Indium-doped crystals: distance to the site's neighbours, change in volume per atom and substitution energy

For 14 indium-doped crystals, we calculated distance to the site's neighbours, change in volume per atom and substitution energy with PET-OMAD-S in UPET. The results are in the table.

| crystal | crystal structure | defect | mean distance to neighbours (Å) | change in volume (%) | substitution energy (eV) |
|---|---|---|---|---|---|
| TiSi3C4 | P3m1 | In-doped, cell of 32 atoms | 2.124 | 3.0 | 3.99 |
| MgHg4Te5 | I-4m2 | In-doped, cell of 30 atoms | 2.825 | 0.6 | -0.30 |
| GeTe | R3m | In-doped, −1.5% biaxial strain in the (0001) plane, cell of 32 atoms | 3.010 | 0.3 | -0.30 |
| Co2Ni2Si7Ge | Fmm2 | In-doped, cell of 24 atoms | 2.470 | 3.3 | 1.54 |
| ZnCu | CsCl type | In-doped, cell of 32 atoms | 2.621 | 2.0 | 0.49 |
| Si4GeC5 | I-4 | In-doped, cell of 40 atoms | 2.157 | 1.7 | 2.27 |
| Ge2Sn | P3m1 | In-doped, cell of 24 atoms | 2.619 | 1.3 | 0.19 |
| CoSnO2 | R-3m | In-doped, cell of 28 atoms | 2.265 | -0.5 | -0.16 |
| LaNi2SiSn | I4mm | In-doped, cell of 25 atoms | 2.686 | 2.7 | 0.53 |
| SnO2 | P4_2/mnm | In-doped, cell of 24 atoms | 2.138 | 1.4 | 1.95 |
| GaNi | CsCl type | In-doped, cell of 32 atoms | 2.600 | 1.7 | 0.82 |
| Cu3Sn | P6_3/mmc | In-doped, cell of 24 atoms | 2.723 | -0.4 | -0.01 |
| La3Si2 | P4/mbm | In-doped, cell of 30 atoms | 2.641 | 1.6 | 0.62 |
| LiRh2Si2 | P4/mbm | In-doped, cell of 30 atoms | 2.700 | 2.5 | 1.33 |

Where the substitution energy is higher, the change in volume per atom is usually larger too. Compare In-doped SnO2 and In-doped LaNi2SiSn. In-doped SnO2 has a higher substitution energy (1.95 eV, against 0.53 eV for In-doped LaNi2SiSn), but a smaller change in volume per atom (1.4 %, against 2.7 %). Of the crystals, 6 contain silicon. Their mean change in volume per atom is 2.5 %, against 0.8 % for the others. All defects are neutral, and their energies refer to exchange of atoms with the pure elements.